I ran LDA calculations in CP2K for 9 crystals that contain gallium. The table gives their mean nearest-neighbour distance, band gap and density. The mean atomic mass column comes straight from the formula, not from any calculation.

\begin{tabular}{lrrrr}
\hline
crystal & mean nearest-neighbour distance (Å) & mean atomic mass (u) & band gap (eV) & density (g/cm³) \\
\hline
Ga5InN6 (P3m1) & 1.9484 & 45.6 & 0.9 & 6.39 \\
GaB3Sb2P2 (Cmm2) & 2.1212 & 51.0 & 0.0 & 5.20 \\
AlGaAsN (P222\_1) & 2.0796 & 46.4 & 0.0 & 4.92 \\
GaB5Sb2N4 (Amm2) & 1.6039 & 35.3 & 0.0 & 4.74 \\
Ga2TeS2 (I4\_1md) & 2.3296 & 66.2 & 1.9 & 4.52 \\
Zn2GaCuS4 (I-42m) & 2.2675 & 49.0 & 1.3 & 4.45 \\
Al2GaSb2P (I-4m2) & 2.5083 & 66.4 & 0.4 & 4.38 \\
AlGaIn2P4 (Pm) & 2.3882 & 56.3 & 0.9 & 4.19 \\
AlGaAsP (P3m1) & 2.3740 & 50.7 & 1.0 & 4.00 \\
\hline
\end{tabular}

Crystals with a larger mean nearest-neighbour distance mostly have a higher mean atomic mass as well. It is a tendency, not a strict rule. Against this, Zn2GaCuS4 has a larger mean nearest-neighbour distance than GaB3Sb2P2 (2.2675 Å against 2.1212 Å). Its mean atomic mass, 49.0 u, is lower than that of GaB3Sb2P2, 51.0 u. The largest mean nearest-neighbour distance belongs to Al2GaSb2P, with 2.5083 Å. The smallest belongs to GaB5Sb2N4, with 1.6039 Å. The volumes here are from LDA, which usually gives them slightly smaller than measured. The densities will be slightly high. Not all of these crystals are known to be makeable. Calculations of this kind cannot settle that. Some exist only on paper.